Table of work function and surface energy for films that contain carbon

Here you find 12 films that contain carbon. For each of them, the work function and surface energy were calculated with PBEsol in VASP, and the table shows the results.

| crystal | crystal structure | film | work function (eV) | surface energy (J/m²) |
|---|---|---|---|---|
| Zr4CN(010) | Cmmm | 15.3 Å | 3.2 | 2.1 |
| Ti2AlC(11-20) | P6_3/mmc | 7.6 Å | 3.2 | 2.7 |
| Ca2Y2As2C(11-20) | P-6m2 | 10.4 Å | 3.2 | 0.8 |
| ZrSiC2(11-20) | P3m1 | 4.9 Å | 3.5 | 1.8 |
| SiGeC(010) | Imm2 | 3.4 Å | 3.7 | 0.9 |
| Hf2TaC3(100) | C2/m | 13.6 Å | 3.7 | 1.9 |
| Ti5VC6(010) | C2/m | 13.6 Å | 3.7 | 3.8 |
| Hf4CN(100) | Cmmm | 3.8 Å | 3.9 | 2.6 |
| VC(001) | rock salt | 22.6 Å | 4.3 | 1.5 |
| SiC(100) | Pmma | 6.0 Å | 4.4 | 2.0 |
| ZrTa2C3(10-10) | P-3m1 | 8.3 Å | 4.5 | 3.9 |
| Si3Ge2C(11-20) | P3m1 | 7.3 Å | 4.7 | 0.7 |

The surface energy and the work function vary here without any evident relation to each other.